# Tabulated minimum direct gaps for crystals of two elements

For 12 crystals of two elements, the minimum direct gaps were calculated with TPSS in VASP 6.6.1, and the results are collected in the following table. The crystal structures had been relaxed beforehand with PBEsol. Unlike the other quantities, the mean atomic mass follows from the formula and is not a calculated result.

```
crystal	minimum direct gap (eV)	mean atomic mass (u)
SiO2 (P4_2/mnm)	5.608	20.03
OsSb2 (Pnnm)	0.824	144.58
SiO2 (rutile)	5.627	20.03
ZnTe (P6_3mc)	1.590	96.49
Si5Ge3 (P3m1)	0.663	44.79
CdSe (zinc blende)	0.819	95.69
HfO2 (P3_221)	5.035	70.16
SiO2 (P3_221)	6.418	20.03
GaN (wurtzite)	1.882	41.87
Si3Ge5 (Pmm2)	0.629	55.93
Al2O3 (R-3c)	6.248	20.39
SiSn (zinc blende)	0.824	73.40
```

The largest minimum direct gap in the table is found for SiO2 (P3_221) (6.418 eV), and the smallest minimum direct gap for Si3Ge5 (0.629 eV). The mean atomic mass tends to be lower where the minimum direct gap is larger. An exception is provided by ZnTe and Si5Ge3. The minimum direct gap is larger for ZnTe, at 1.590 eV compared with 0.663 eV, yet the mean atomic mass of ZnTe is higher, at 96.49 u compared with 44.79 u. Averaged over the 5 crystals that contain oxygen, the minimum direct gap amounts to 5.787 eV. For the rest of the table the corresponding mean is 1.033 eV.